For 11 crystals of space group C2/c the table gives volume per atom, density and static permittivity. The numbers were calculated with PBE, run in VASP 6.6.1.

```
crystal    volume per atom (Å³)  density (g/cm³)  static relative permittivity
YNbO4                    12.575            5.410                         21.69
YTaO4                    12.550            7.362                         20.71
NaSbO2                   16.166            4.539                         18.60
Cd2P3Cl                  23.237            4.207                         14.98
BaS2                     29.914            3.728                         10.47
SrC2                     19.614            3.151                          9.34
NaMgBO3                  10.302            2.850                          8.71
K2CO3                    16.543            2.312                          8.19
NaInSi2O6                12.130            3.970                          7.91
NaAlSi2O6                10.436            3.216                          7.57
Na4B2O5                  11.812            2.474                          7.06
```

Sort by static permittivity and the density mostly climbs along, though a few crystals step out of line. Compare SrC2 and NaInSi2O6. The static permittivity of SrC2 is higher (9.34 against 7.91), but its density is lower (3.151 g/cm³ against 3.970 g/cm³). The same thing happens with NaMgBO3 and NaAlSi2O6. NaMgBO3 has the higher static permittivity of the two, 8.71 compared with 7.57, and still its density of 2.850 g/cm³ is lower than that of NaAlSi2O6, which is 3.216 g/cm³. The highest static permittivity belongs to YNbO4, at 21.69, and the lowest static permittivity to Na4B2O5, at 7.06.

Keep in mind that PBE usually overestimates volumes a little. The densities are then a little too low.